# Band gaps for a set of crystals with the rock-salt structure

We calculated the band gaps of 10 crystals with the rock-salt structure with WC in FLEUR and give the results in the table. These values rest on structures relaxed earlier with r2SCAN. The column for mean atomic mass is taken from the formula alone.

| crystal | band gap (eV) | mean atomic mass (u) |
|---|---|---|
| CaO | 3.559 | 28.0 |
| AlN | 4.646 | 20.5 |
| BaO | 1.947 | 76.7 |
| SrO | 3.217 | 51.8 |
| MgO | 4.781 | 20.2 |
| SnSb | 0.000 | 120.2 |
| SrTe | 1.681 | 107.6 |
| CuO | 0.000 | 39.8 |
| AlAs | 0.000 | 51.0 |
| SnBi | 0.000 | 163.8 |

Down the group, the band gap drops step by step: MgO 4.781 eV, CaO 3.559 eV, SrO 3.217 eV, BaO 1.947 eV. Sorting by band gap roughly sorts by mean atomic mass as well, but in the opposite direction. This does not hold for BaO against CuO. With 1.947 eV its band gap is larger than the 0.000 eV of CuO, but its mean atomic mass is higher: 76.7 u compared with 39.8 u.